Calculations with PBEsol in GPAW 26.7.0 provided the density of states near the Fermi level and volume per atom of 13 crystals that contain lanthanum, which are summarized in the table below.

| crystal | structure | DOS within 0.2 eV of the Fermi level (states/eV per atom) | volume per atom (Å³) |
|---|---|---|---|
| LaSe | rock salt | 0.594 | 27.307 |
| Ca2LaPC | P4mm | 0.111 | 24.597 |
| LiLaPbP2 | Pmmm | 0.286 | 21.303 |
| La2CuS4 | I4/mmm | 0.192 | 21.066 |
| NaLaSi4 | Pmmm | 0.528 | 20.780 |
| LaCrGe2 | Cmcm | 0.632 | 20.726 |
| LaRh2Ge2 | I4/mmm | 0.539 | 18.287 |
| LaPd5 | P6/mmm | 0.829 | 18.000 |
| LaZn5 | P6/mmm | 0.386 | 17.352 |
| LaNi2Si | R-3m | 0.706 | 16.998 |
| LaTaGe2O6 | P4/mmm | 0.297 | 15.312 |
| La2TiRuO6 | P4/mmm | 0.258 | 12.031 |
| La2AlNiO6 | P4/mmm | 0.099 | 10.833 |

The volume per atom ranges from 10.833 Å³ for La2AlNiO6 to 27.307 Å³ for LaSe. The volume per atom does not follow the density of states near the Fermi level in any evident way for this set of crystals. Averaged over the 3 crystals that contain oxygen, the volume per atom is 12.725 Å³. For the remaining crystals the average is 20.642 Å³.